We have now calculated the minimum optical phonon frequency, maximum zone-centre phonon frequency without LO shift and Young's modulus for 10 crystals that contain gallium, using PET-OMat-S in UPET 0.3.1, and the results are collected in the table.

```
crystal             min. optical phonon at Γ (cm⁻¹)  max. phonon at Γ, no LO shift (cm⁻¹)  Young's modulus (GPa)
GaAlN2 (P-4m2)                                250.8                                672.33                 284.97
VGaO4 (Cmmm)                                 -305.8                                766.67                 252.03
AlGaInN3 (P4mm)                                66.7                                732.54                 225.29
Sr2VGaO6 (P4/mmm)                            -332.6                                690.70                 222.63
ScGa2In3N6 (Cm)                                87.0                                618.24                 161.31
Al2Ga2SbN3 (Pm)                                81.4                                741.70                 133.54
GdGa2Cu (Cmmm)                                 64.0                                245.73                 111.28
LaTiGa4 (P6/mmm)                               21.6                                218.50                  96.91
Al3Ga2Sb2As3 (R3m)                             38.3                                357.55                  80.46
Ga4InSb3As2 (R3m)                              31.5                                239.75                  70.84
```

On the whole, the Young's modulus follows the maximum zone-centre phonon frequency without LO shift upward, although some crystals may not fit the trend. The trend does not hold for Al2Ga2SbN3 compared with GaAlN2. With 741.70 cm⁻¹ against 672.33 cm⁻¹, Al2Ga2SbN3 has the higher maximum zone-centre phonon frequency without LO shift, but its Young's modulus of 133.54 GPa is lower than that of GaAlN2, which is 284.97 GPa. For the 3 crystals that contain antimony, the Young's modulus comes to 94.95 GPa on average, against 193.49 GPa for the remaining ones. The phonon frequencies below follow the usual convention, with imaginary frequencies listed as negative numbers. A structure with any of these is not stable in this form.